Calculated minimum direct gaps of crystals that contain titanium

The table lists the minimum direct gaps of 12 crystals that contain titanium, calculated with TPSS in Quantum ESPRESSO 7.5. All structures used here had previously been relaxed with PBE. The mean atomic mass in the table is not a result of the calculations but follows directly from the chemical formula.

| crystal | structure | minimum direct gap (eV) | mean atomic mass (u) |
|---|---|---|---|
| TiSiO4 | C2 | 4.11 | 23 |
| MgTiO3 | C2/m | 4.08 | 24 |
| TiO2 | Fd-3m | 3.48 | 27 |
| SrTiO3 | R3m | 2.82 | 37 |
| Sr3ZrTi2O9 | P4/mmm | 2.30 | 40 |
| Sr3HfTi2O9 | P4/mmm | 2.26 | 45 |
| BaTiO3 | P4mm | 2.58 | 47 |
| BaTiO3 | Amm2 | 3.10 | 47 |
| BaTiO3 | cubic perovskite | 2.09 | 47 |
| HfTiO4 | F-43m | 4.23 | 48 |
| Ba2ZrTiO6 | Amm2 | 3.32 | 51 |
| Ba2HfTiO6 | Amm2 | 3.32 | 60 |

In this table, the minimum direct gap and the mean atomic mass show no clear relation to each other. On average, the minimum direct gap is 2.46 eV for the 3 crystals that contain strontium and 3.37 eV for the rest. Of the crystals in the table, HfTiO4 has the largest minimum direct gap at 4.23 eV, and BaTiO3 (cubic perovskite) has the smallest, at 2.09 eV.